Here we have 17 films that contain gallium, and for each one the electron affinity, minimum direct gap and mean nearest-neighbour distance were calculated with PBE, using VASP.

```json
[
  {"crystal": "GaN(10-10)", "crystal structure": "wurtzite", "film": "5.6 Å", "electron affinity (eV)": 3.906, "minimum direct gap (eV)": 1.929, "mean nearest-neighbour distance (Å)": 1.86},
  {"crystal": "AlGaCu2O4(010)", "crystal structure": "C2/m", "film": "7.4 Å", "electron affinity (eV)": 3.880, "minimum direct gap (eV)": 0.849, "mean nearest-neighbour distance (Å)": 1.87},
  {"crystal": "Ga3AlN4(11-20)", "crystal structure": "P3m1", "film": "6.4 Å", "electron affinity (eV)": 3.948, "minimum direct gap (eV)": 1.915, "mean nearest-neighbour distance (Å)": 1.87},
  {"crystal": "Al2Ga2PN3(110)", "crystal structure": "Fmm2", "film": "7.2 Å", "electron affinity (eV)": 3.829, "minimum direct gap (eV)": 0.783, "mean nearest-neighbour distance (Å)": 1.92},
  {"crystal": "AlGaAsN(11-20)", "crystal structure": "R3m", "film": "7.1 Å", "electron affinity (eV)": 4.081, "minimum direct gap (eV)": 0.792, "mean nearest-neighbour distance (Å)": 2.04},
  {"crystal": "ScGaN2(010)", "crystal structure": "Pmmn", "film": "4.5 Å", "electron affinity (eV)": 2.281, "minimum direct gap (eV)": 2.077, "mean nearest-neighbour distance (Å)": 2.14},
  {"crystal": "AlGa2P3(11-20)", "crystal structure": "P3m1", "film": "3.9 Å", "electron affinity (eV)": 3.727, "minimum direct gap (eV)": 2.112, "mean nearest-neighbour distance (Å)": 2.30},
  {"crystal": "Al4GaP5(11-20)", "crystal structure": "R3m", "film": "7.8 Å", "electron affinity (eV)": 4.300, "minimum direct gap (eV)": 1.557, "mean nearest-neighbour distance (Å)": 2.35},
  {"crystal": "Al2GaAs2P(100)", "crystal structure": "I-4m2", "film": "4.0 Å", "electron affinity (eV)": 3.664, "minimum direct gap (eV)": 1.935, "mean nearest-neighbour distance (Å)": 2.37},
  {"crystal": "Ga3AsP2(11-20)", "crystal structure": "P3m1", "film": "5.9 Å", "electron affinity (eV)": 4.817, "minimum direct gap (eV)": 0.706, "mean nearest-neighbour distance (Å)": 2.38},
  {"crystal": "Ga3SbP2(110)", "crystal structure": "–", "film": "12 Å, Sb at the surface", "electron affinity (eV)": 3.835, "minimum direct gap (eV)": 0.646, "mean nearest-neighbour distance (Å)": 2.40},
  {"crystal": "Al3GaSb2P2(11-20)", "crystal structure": "R3m", "film": "4.2 Å", "electron affinity (eV)": 3.707, "minimum direct gap (eV)": 1.828, "mean nearest-neighbour distance (Å)": 2.44},
  {"crystal": "Ga4CdAs4Se(11-20)", "crystal structure": "R3m", "film": "6.2 Å", "electron affinity (eV)": 4.522, "minimum direct gap (eV)": 0.765, "mean nearest-neighbour distance (Å)": 2.48},
  {"crystal": "Al2Ga3Sb2As3(100)", "crystal structure": "I-4m2", "film": "4.2 Å", "electron affinity (eV)": 3.998, "minimum direct gap (eV)": 1.009, "mean nearest-neighbour distance (Å)": 2.48},
  {"crystal": "GaSb(110)", "crystal structure": "–", "film": "13 Å, Sb at the surface", "electron affinity (eV)": 4.078, "minimum direct gap (eV)": 0.524, "mean nearest-neighbour distance (Å)": 2.68},
  {"crystal": "Al2GaIn2Sb5(11-20)", "crystal structure": "R3m", "film": "6.8 Å", "electron affinity (eV)": 4.527, "minimum direct gap (eV)": 0.440, "mean nearest-neighbour distance (Å)": 2.74},
  {"crystal": "GaIn3Sb4(010)", "crystal structure": "Cm", "film": "6.9 Å", "electron affinity (eV)": 4.347, "minimum direct gap (eV)": 0.474, "mean nearest-neighbour distance (Å)": 2.78}
]
```

Looking across the table, a larger electron affinity tends to come with a smaller minimum direct gap. Compare Al4GaP5(11-20) with Ga3SbP2(110). The electron affinity is larger for Al4GaP5(11-20) (4.300 eV against 3.835 eV), but the minimum direct gap of Al4GaP5(11-20) is larger (1.557 eV against 0.646 eV). Comparing Ga3AlN4(11-20) with Al2Ga2PN3(110) gives another case that breaks the pattern, since Ga3AlN4(11-20) has the larger electron affinity, 3.948 eV compared with 3.829 eV, and yet its minimum direct gap of 1.915 eV is larger than the 0.783 eV of Al2Ga2PN3(110). Of all the crystals here, the minimum direct gap is largest for AlGa2P3(11-20) (2.112 eV) and smallest for Al2GaIn2Sb5(11-20) (0.440 eV).